For 13 films with (010) faces, mean nearest-neighbour distance and work function were computed with the unnamed code at the PBE level and are collected below.

| crystal | crystal structure | film | mean nearest-neighbour distance (Å) | work function (eV) |
|---|---|---|---|---|
| Ni2Pd2PtSi2Ge(010) | – | 12 Å, Pt at the surface | 2.3707 | 4.943 |
| TiPtSi2(010) | Pmc2_1 | 9.4 Å | 2.4202 | 4.756 |
| NiPdSiGe(010) | Pmn2_1 | 11.5 Å | 2.3831 | 4.716 |
| Ni3Te2(010) | P2_1/m | 5.7 Å | 2.4268 | 4.594 |
| Ni2SiGe(010) | Pmc2_1 | 11.5 Å | 2.3051 | 4.371 |
| W2Si3Ge(010) | – | 12 Å, Ge at the surface | 2.5585 | 4.341 |
| Si3Ge4SnPbC(010) | Cm | 7.8 Å | 2.2734 | 4.228 |
| CaMgSb4(010) | – | 9 Å, Mg at the surface | 2.9670 | 4.186 |
| NbSn2(010) | Fddd | 7.4 Å | 2.8390 | 4.066 |
| CuAuSn8(010) | C222 | 18.3 Å | 2.7955 | 3.990 |
| CaSb2(010) | – | 9 Å, Ca at the surface | 3.0086 | 3.784 |
| CaLaZr2Si4(010) | – | 8 Å, La at the surface | 2.6468 | 3.309 |
| Ba5CaAl4Si4(010) | – | 10 Å, Ca at the surface | 2.8667 | 2.827 |

Across the set, mean nearest-neighbour distance spans 2.2734 Å (Si3Ge4SnPbC(010)) to 3.0086 Å (CaSb2(010)). Where the mean nearest-neighbour distance is larger, the work function is usually smaller. This does not hold for TiPtSi2(010) and Si3Ge4SnPbC(010): TiPtSi2(010) has the larger mean nearest-neighbour distance (2.4202 Å against 2.2734 Å), but its work function is larger (4.756 eV against 4.228 eV). For NbSn2(010) and Ba5CaAl4Si4(010), the mean nearest-neighbour distances almost coincide at 2.8390 Å and 2.8667 Å, while the work functions are 4.066 eV and 2.827 eV.